## Crystals of the 2H-MoS2 type: lattice parameter a, band gap and c/a ratio

What follows is a table of 8 crystals of the 2H-MoS2 type. The lattice parameter a, band gap and c/a ratio in it were calculated at the PBEsol level with the unnamed code.

```
crystal	a (Å)	band gap (eV)	c/a
MoS2	3.11	0.52	3.77
SiS2	3.18	0.00	3.56
MoSe2	3.23	0.54	3.83
WSe2	3.23	0.67	3.84
GeS2	3.38	0.00	3.07
MoTe2	3.43	0.33	3.88
SiSe2	3.44	0.00	3.21
PtSe2	3.50	0.00	3.06
```

On the whole, band gap and c/a ratio rise together here. Where the band gap is larger, the c/a ratio is usually larger as well. Compare MoSe2 with MoTe2. Although MoSe2 has the larger band gap, 0.54 eV against 0.33 eV, its c/a ratio of 3.83 is smaller than that of MoTe2, 3.88. Take MoS2 0.52 eV, MoSe2 0.54 eV, MoTe2 0.33 eV. Only one element changes, moving down the periodic table, yet the band gap goes up at some steps and down at others. One thing to watch: band gaps from PBEsol usually fall short of measured ones.